**Crystals that contain niobium and their formation energies**

Listed below are 7 crystals that contain niobium together with their formation energies. These values were obtained from calculations with RPA@r2SCAN performed in VASP. The atomic positions and cell shapes were taken from an earlier relaxation with r2SCAN. Unlike the other columns, the mean atomic mass was derived from the formula of each crystal rather than calculated.

| crystal | structure | mean atomic mass (u) | formation energy (eV/atom) |
|---|---|---|---|
| KNaNb2O6 | R3m | 34.4 | -2.673 |
| NbGaO4 | I-4m2 | 37.8 | -2.419 |
| Nb2Mo2CN3 | P3m1 | 54.0 | -0.646 |
| NbAl | Cmmm | 59.9 | -0.326 |
| NbWMo2 | F-43m | 117.2 | -0.070 |
| NbW | Cmmm | 138.4 | -0.033 |
| TaNb | Cmmm | 136.9 | 0.005 |

Crystals with a higher formation energy generally also had a higher mean atomic mass. This did not hold for TaNb and NbW. The formation energy of TaNb, 0.005 eV/atom, exceeded that of NbW, -0.033 eV/atom, but the mean atomic mass of TaNb was lower, at 136.9 u against 138.4 u. Among these crystals, KNaNb2O6 had the lowest formation energy (-2.673 eV/atom) and TaNb the highest (0.005 eV/atom).